Calculated effective hole mass and minimum direct gap of crystals of three elements

Below are effective hole mass and minimum direct gap of 14 crystals of three elements, all computed with WC in Quantum ESPRESSO. The structures used here were relaxed with PBEsol in advance.

```
crystal            hole mass (mₑ)  minimum direct gap (eV)
CaZn2As2 (P-3m1)              0.1                    0.398
MgZn5Te6 (P3m1)               0.2                    1.250
MgCd2Te3 (P3m1)               0.2                    0.985
Ge2PbC3 (P3m1)                0.2                    0.692
MgZn5S6 (P3m1)                0.5                    2.092
RuSbS (P2_1/c)                0.6                    1.088
Si4SnC5 (R3m)                 0.6                    2.405
ScGaO3 (R3m)                  0.7                    2.051
LuScO3 (R3m)                  0.9                    3.573
LiInO2 (I4_1/amd)             1.1                    2.501
ZrSiO4 (Cmmm)                 1.7                    1.384
YTaO4 (P2_1)                  1.9                    3.320
LaScO3 (P3m1)                 2.0                    3.781
VPO5 (C2/m)                   2.2                    1.995
```

By and large, the crystals with the larger effective hole mass are also those with the larger minimum direct gap. Against this tendency, the effective hole mass of VPO5 exceeds that of LuScO3 (2.2 mₑ against 0.9 mₑ), while its minimum direct gap is smaller: 1.995 eV against 3.573 eV.

A further exception is ZrSiO4 against Si4SnC5: its effective hole mass is larger (1.7 mₑ against 0.6 mₑ), but its minimum direct gap is smaller (1.384 eV against 2.405 eV). For the 3 crystals that contain scandium, the mean minimum direct gap comes to 3.135 eV. The remaining crystals give 1.646 eV. The largest minimum direct gap belongs to LaScO3 (3.781 eV), the smallest to CaZn2As2 (0.398 eV).